VASP calculations with DD-r2SCANH supplied the minimum direct gaps of the 9 crystals of two elements tabulated below. Relaxed structures served as input, obtained beforehand with r2SCAN. The mean atomic mass is not a calculated result. It follows from the chemical formula.

```
crystal    structure  mean atomic mass (u)  minimum direct gap (eV)
SnSe2         C222_1                  92.2                     2.16
ZnO         wurtzite                  40.7                     2.77
In2Se3        I4_1md                  93.3                     2.87
AlAs     zinc blende                  51.0                     3.14
SnO2          rutile                  50.2                     3.71
GeN2            Pa-3                  33.5                     4.60
BaO2            Pa-3                  56.4                     5.71
CaO        rock salt                  28.0                     6.94
BeO      zinc blende                  12.5                    11.68
```

- A higher mean atomic mass goes, on the whole, with a smaller minimum direct gap.
- BaO2 runs against this tendency: its mean atomic mass of 56.4 u is higher than that of ZnO (40.7 u), yet its minimum direct gap, 5.71 eV, is larger than the 2.77 eV of ZnO.
- Between SnSe2, at 2.16 eV, and BeO, at 11.68 eV, lie all other minimum direct gaps of the table.
- Split by whether they contain oxygen, the crystals give mean minimum direct gaps of 6.16 eV for the 5 that do and 3.19 eV for the others.